Computed change in volume per atom and distance to the site's neighbours for selected point defects in crystals that contain selenium

For this exercise, the change in volume per atom and distance to the site's neighbours of 6 point defects in crystals that contain selenium were calculated with PW91, using SIESTA, and collected in the table below.

| crystal | crystal structure | defect | change in volume (%) | mean distance to neighbours (Å) |
|---|---|---|---|---|
| Zn2SeS | Pmn2_1 | 12.5% As | 0.965 | 2.432 |
| Cd2SeS | P3m1 | 16.7% Ag | −1.427 | 2.638 |
| Zn5Hg3Se8 | Pm | 6.25% As | −0.583 | 2.513 |
| ZnHgSe2 | R3m | Ga-doped, −1% biaxial strain in the (0001) plane, cell of 28 atoms | −0.266 | 2.492 |
| Zn8SeS7 | Pm | 12.5% Al | 2.118 | 2.344 |
| PdSeO4 | C2/c | 16.7% Ag | −0.220 | 2.199 |

Reading down the column, we found the largest distance to the site's neighbours for Cd2SeS with 16.7% Ag (2.638 Å) and the smallest distance to the site's neighbours for PdSeO4 with 16.7% Ag (2.199 Å). Crystals with a larger distance to the site's neighbours mostly had a smaller change in volume per atom, though the tendency was not strict. For Zn2SeS with 12.5% As compared with PdSeO4 with 16.7% Ag, the tendency was reversed. The distance to the site's neighbours was 2.432 Å against 2.199 Å, while the change in volume per atom was 0.965 % against −0.220 %, so Zn2SeS with 12.5% As had the larger distance to the site's neighbours and still the larger change in volume per atom.